**Band gap and effective electron mass of crystals that contain oxygen**

For 11 crystals that contain oxygen, band gap and effective electron mass were calculated with PBE+D3(BJ) using VASP. The results are given below. Structures used in these calculations had been relaxed with LDA.

```
crystal	band gap (eV)	electron mass (mₑ)
Mg2ZnCdO4 (P3m1)	1.064	0.25
Ge2N2O (Cmc2_1)	2.924	0.33
CaZnO2 (P-4m2)	1.850	0.33
Na2H2SeO (Pm)	2.397	0.35
Si2N2O (Cmc2_1)	5.148	0.46
Zn3SnO4 (C2/m)	0.738	0.51
Si3GeO8 (C2)	5.012	0.58
Ba2CuBrO2 (R-3m)	2.248	0.91
Sr2CuBrO2 (R-3m)	2.564	0.98
BaSrCuBrO2 (R3m)	2.443	1.00
BaSrCuBrO2 (R-3m)	2.434	1.01
```

The largest value of effective electron mass is found for BaSrCuBrO2 (R-3m), the smallest for Mg2ZnCdO4. The two values are 1.01 mₑ and 0.25 mₑ. No clear relation between effective electron mass and band gap is seen in this table. The 4 crystals that contain bromine have a mean effective electron mass of 0.97 mₑ. The others have a mean of 0.40 mₑ.

It cannot be concluded from these calculations that all of these crystals can be made. Some exist only on paper.